### Effective electron mass, band gap, mean nearest-neighbour distance and density, computed for crystals of space group C2/m that contain oxygen

The table lists effective electron mass, band gap, mean nearest-neighbour distance and density for 11 crystals of space group C2/m that contain oxygen. All values were calculated at the AM05 level with SIESTA.

```json
[
  {"crystal": "ScAlO3", "electron mass (mₑ)": 1.3, "band gap (eV)": 4.2, "mean nearest-neighbour distance (Å)": 1.835, "density (g/cm³)": 3.55},
  {"crystal": "Al2O3", "electron mass (mₑ)": 0.4, "band gap (eV)": 4.4, "mean nearest-neighbour distance (Å)": 1.799, "density (g/cm³)": 3.57},
  {"crystal": "TiO2", "electron mass (mₑ)": 2.0, "band gap (eV)": 2.8, "mean nearest-neighbour distance (Å)": 1.853, "density (g/cm³)": 3.72},
  {"crystal": "LaMg2NbO6", "electron mass (mₑ)": 0.7, "band gap (eV)": 2.9, "mean nearest-neighbour distance (Å)": 2.022, "density (g/cm³)": 4.60},
  {"crystal": "ScIn2Cu3O6", "electron mass (mₑ)": 0.6, "band gap (eV)": 1.1, "mean nearest-neighbour distance (Å)": 1.917, "density (g/cm³)": 5.73},
  {"crystal": "AlIn2Cu3O6", "electron mass (mₑ)": 0.5, "band gap (eV)": 0.6, "mean nearest-neighbour distance (Å)": 1.903, "density (g/cm³)": 5.97},
  {"crystal": "LaNbSn2O6", "electron mass (mₑ)": 0.4, "band gap (eV)": 1.6, "mean nearest-neighbour distance (Å)": 2.093, "density (g/cm³)": 6.02},
  {"crystal": "AgSbO2", "electron mass (mₑ)": 0.6, "band gap (eV)": 1.5, "mean nearest-neighbour distance (Å)": 2.085, "density (g/cm³)": 6.28},
  {"crystal": "Hf2In2O7", "electron mass (mₑ)": 0.5, "band gap (eV)": 2.6, "mean nearest-neighbour distance (Å)": 1.990, "density (g/cm³)": 6.95},
  {"crystal": "Li3Hg2SbO6", "electron mass (mₑ)": 0.3, "band gap (eV)": 0.7, "mean nearest-neighbour distance (Å)": 2.121, "density (g/cm³)": 7.48},
  {"crystal": "LaNbPb2O6", "electron mass (mₑ)": 0.4, "band gap (eV)": 1.9, "mean nearest-neighbour distance (Å)": 2.136, "density (g/cm³)": 7.95}
]
```

The largest value of mean nearest-neighbour distance belongs to LaNbPb2O6 (2.136 Å), the smallest to Al2O3 (1.799 Å). Mean nearest-neighbour distance and density tend to rise together across the table. LaMg2NbO6 and AlIn2Cu3O6 do not follow this tendency. The mean nearest-neighbour distance of LaMg2NbO6 is larger (2.022 Å vs. 1.903 Å), yet its density is lower than that of AlIn2Cu3O6 (4.60 g/cm³ vs. 5.97 g/cm³).